Distance to the site's neighbours and change in volume per atom computed for point defects in crystals that contain antimony

The table below lists the distance to the site's neighbours and change in volume per atom of 12 point defects in crystals that contain antimony, calculated with MACE-MPA-0+D3(BJ) in MACE.

```
crystal      crystal structure                      defect  mean distance to neighbours (Å)  change in volume (%)
Bi5SbTe5Se4               P3m1                       25% I                            3.220                 3.160
In3SbP2                   P3m1  Te-doped, cell of 24 atoms                            2.888                 2.461
Sb2AsS2                   C2/m  Pb-doped, cell of 30 atoms                            2.932                 1.710
Ga3SbAsP                  Imm2  Mg-doped, cell of 30 atoms                            2.615                 0.847
BiSbTe2                   P3m1  Pb-doped, cell of 36 atoms                            3.033                 0.510
ScSbTeSe2                  R3m  Br-doped, cell of 35 atoms                            3.050                 0.412
GaSb               zinc blende                    6.25% Ta                            2.673                 0.130
Al7Sb3As4                  R3m  Ga-doped, cell of 42 atoms                            2.504                 0.112
In3SbSe4S2                  Cm                    8.33% As                            2.702                -0.279
In4SbAs3                  Amm2                    16.7% Si                            2.570                -0.984
YPtSb             half-Heusler  Hf-doped, cell of 24 atoms                            2.675                -1.095
SnSbPS6                     R3  Ga-doped, cell of 36 atoms                            2.520                -1.849
```

There is a tendency for the distance to the site's neighbours to increase along with the change in volume per atom: crystals with a larger change in volume per atom mostly have a larger distance to the site's neighbours. One departure from the trend involves Te-doped In3SbP2 and Br-doped ScSbTeSe2: Te-doped In3SbP2 has the larger change in volume per atom of the two (2.461 % versus 0.412 %) but the smaller distance to the site's neighbours (2.888 Å versus 3.050 Å). Of all entries, Bi5SbTe5Se4 with 25% I shows the largest change in volume per atom, 3.160 %, and Ga-doped SnSbPS6 the smallest, -1.849 %.